Maximum atomic spin moment and volume per atom in crystals of four elements

VASP calculations with PBE+U provided the maximum atomic spin moment and volume per atom of the 9 crystals of four elements in the table. The mean atomic mass is determined by the formula and requires no calculation.

```
crystal            max. spin moment of an atom (μB)  volume per atom (Å³)  mean atomic mass (u)
V4Mn3CuO12 (R-3)                                4.1                 10.43                  31.2
Na2CoC2O6 (P-1)                                 2.8                 10.87                  20.4
YFeTeO6 (P-31c)                                 4.3                 12.79                  40.9
CaMn3NiO8 (R-3m)                                3.2                 12.88                  30.1
VFe3Ag4O8 (P1)                                  4.3                 12.89                  48.6
Sr3CoSi2O8 (C2/c)                               2.8                 13.26                  36.1
Mn3SnPbO9 (Cc)                                  3.8                 13.71                  45.3
EuScCu12As7 (P-6)                               6.7                 15.91                  70.7
RbKCrO3 (Cmce)                                  1.9                 18.92                  37.4
```

The maximum atomic spin moment and the mean atomic mass tend to increase together across the table. Contrary to this tendency, the mean atomic mass of CaMn3NiO8 (30.1 u) is lower than that of RbKCrO3 (37.4 u), even though the maximum atomic spin moment of CaMn3NiO8 (3.2 μB) is larger than that of RbKCrO3 (1.9 μB). The maximum atomic spin moment is largest for EuScCu12As7, at 6.7 μB, and smallest for RbKCrO3, at 1.9 μB.